# Crystals that contain tantalum: mean nearest-neighbour distance and effective hole mass

Below are mean nearest-neighbour distance and effective hole mass of 6 crystals that contain tantalum. We calculated them with VASP at the r2SCAN level.

```
crystal      structure  mean nearest-neighbour distance (Å)  hole mass (mₑ)
TaAlO4            C2/m                                1.864             2.7
Li4Ta3NbO12         R3                                1.934             3.0
LuScTa2O8           Cm                                1.952             7.2
TaNbAg2O6          R-3                                2.080             1.8
Ca2TaBiO6        Fm-3m                                2.202             0.3
TaNbS5            Pmm2                                2.258             1.6
```

On the whole, the effective hole mass is smaller in crystals whose mean nearest-neighbour distance is larger. Compare LuScTa2O8 (mean nearest-neighbour distance 1.952 Å, effective hole mass 7.2 mₑ) with TaAlO4 (mean nearest-neighbour distance 1.864 Å, effective hole mass 2.7 mₑ). Here the crystal with the larger mean nearest-neighbour distance has the larger effective hole mass. The mean nearest-neighbour distance ranges from 1.864 Å for TaAlO4 to 2.258 Å for TaNbS5.